**Density, formation energy and mean nearest-neighbour distance of crystals of three elements**

Listed here are 12 crystals of three elements with their density, formation energy and mean nearest-neighbour distance, as calculated with PBE in SIESTA.

\begin{tabular}{lrrr}
\hline
crystal & density (g/cm³) & formation energy (eV/atom) & mean nearest-neighbour distance (Å) \\
\hline
LiNbO3 (R-3c) & 4.5 & -2.707 & 2.001 \\
Li3PO4 (Pmn2\_1) & 2.4 & -2.362 & 1.717 \\
Mo2Pb3O7 (I4/mmm) & 9.0 & -1.496 & 2.167 \\
ZnCoO2 (R-3m) & 6.6 & -1.033 & 2.141 \\
ScInN2 (Pna2\_1) & 5.0 & -0.983 & 2.133 \\
CdZnS2 (Cm) & 4.3 & -0.749 & 2.422 \\
YAgSi (P-62m) & 6.2 & -0.636 & 2.791 \\
Al3CoNi2 (P2/m) & 5.9 & -0.620 & 2.484 \\
Pt4Si3Ge (P2\_1/m) & 12.2 & -0.604 & 2.466 \\
TaVS5 (Cmmm) & 2.9 & -0.464 & 2.262 \\
ZrNb2Ga9 (C2/m) & 7.5 & -0.353 & 2.719 \\
Si5Sn2Pb (Pm) & 4.6 & 0.206 & 2.477 \\
\hline
\end{tabular}

The mean nearest-neighbour distance ranges from 1.717 Å for Li3PO4 to 2.791 Å for YAgSi. A larger mean nearest-neighbour distance mostly goes with a higher formation energy in this table. YAgSi has a larger mean nearest-neighbour distance than TaVS5 (2.791 Å against 2.262 Å), yet its formation energy is lower: −0.636 eV/atom against −0.464 eV/atom.